Volume per atom and formation energy computed for a set of crystals that contain silicon

The table lists volume per atom and formation energy for 11 crystals that contain silicon, calculated with MACE-MPA-0 in MACE.

| crystal | structure | volume per atom (Å³) | formation energy (eV/atom) |
|---|---|---|---|
| SiGe | P-6m2 | 21.8 | 0.022 |
| Si13Ge | Cm | 20.6 | 0.003 |
| Pt6SiGeSn | P-6 | 16.2 | -0.418 |
| Ru2Si5 | P4/mmm | 14.9 | -0.272 |
| HfVSi4 | Amm2 | 14.6 | -0.404 |
| Co2PtSi6 | Immm | 14.0 | -0.469 |
| NiPtSi2 | P4mm | 13.1 | -0.492 |
| Mg4SiSnO8 | P3m1 | 11.8 | -2.552 |
| Mg2SiO4 | P6_3mc | 11.0 | -2.512 |
| Si3GeO8 | Pmmm | 8.5 | -2.507 |
| SiO2 | fluorite | 8.0 | -1.823 |

As a rule, though not without exceptions, the formation energy is higher for crystals whose volume per atom is larger. A departure from this pattern is seen for Mg4SiSnO8 and SiO2. Their volumes per atom are 11.8 Å³ and 8.0 Å³, so Mg4SiSnO8 has the larger volume per atom, but the formation energies are -2.552 eV/atom and -1.823 eV/atom, so the formation energy of Mg4SiSnO8 is lower. The mean volume per atom is 9.8 Å³ for the 4 crystals that contain oxygen and 16.5 Å³ for all other entries.